Films that contain arsenic, calculated ionisation energy, band gap and electron affinity

The following values of ionisation energy, band gap and electron affinity were calculated for 7 films that contain arsenic with RPBE, using VASP. Prior to these calculations, the structures were relaxed with PBE.

```
crystal          crystal structure                     film  ionisation energy (eV)  band gap (eV)  electron affinity (eV)
BiAsO4(001)                 I4_1/a                    8.9 Å                    7.18            2.6                   4.621
AlIn2AsP2(010)                Imm2                   12.4 Å                    5.10            1.3                   3.792
AlGaInAs3(010)                Imm2                    8.3 Å                    4.94            1.1                   3.808
BeGeAs2(11-20)                 R3m                    3.9 Å                    5.27            1.0                   4.280
AlIn2SbAs2(100)               Imm2                    8.7 Å                    4.78            1.0                   3.818
InAs(110)                        –  13 Å, As at the surface                    4.79            0.6                   4.227
K2PdAs2(100)                  Cmcm                   13.2 Å                    2.46            0.2                   2.231
```

The band gap ranges from 0.2 eV for K2PdAs2(100) to 2.6 eV for BiAsO4(001). Where the ionisation energy is higher, the band gap is usually larger as well. The tendency does not hold for BeGeAs2(11-20) and AlGaInAs3(010). The ionisation energy of BeGeAs2(11-20) is higher, 5.27 eV against 4.94 eV, but its band gap, 1.0 eV, is smaller than that of AlGaInAs3(010), 1.1 eV.